For 15 single layers, the mean nearest-neighbour distance and density of states near the Fermi level were calculated with PBEsol using GPAW, and the results are given below.

| crystal | mean nearest-neighbour distance (Å) | DOS within 0.2 eV of the Fermi level (states/eV per atom) |
|---|---|---|
| CrWO6 | 1.742 | 0.135 |
| Re2TeSe2S | 2.466 | 0.251 |
| Pt3Te2Se4 | 2.565 | 0.278 |
| CuO | 1.932 | 0.437 |
| SbI2 | 3.273 | 0.449 |
| TaMoSe3S | 2.473 | 0.487 |
| TiTe2 | 2.743 | 0.493 |
| ZnFePBr | 2.377 | 0.508 |
| GaAuSeS | 2.438 | 0.581 |
| FeNiPBr | 2.203 | 0.636 |
| CuSe | 2.417 | 0.636 |
| PtSeS | 2.428 | 0.819 |
| RuO2 | 1.980 | 1.008 |
| CuS | 2.278 | 1.046 |
| CuBr2 | 2.543 | 1.198 |

No clear relation between density of states near the Fermi level and mean nearest-neighbour distance was seen in this table. At 1.198 states/eV per atom, CuBr2 showed the highest density of states near the Fermi level of the table. CrWO6 showed the lowest density of states near the Fermi level, at 0.135 states/eV per atom. The 3 crystals that contain tellurium had a mean density of states near the Fermi level of 0.341 states/eV per atom, the others one of 0.662 states/eV per atom.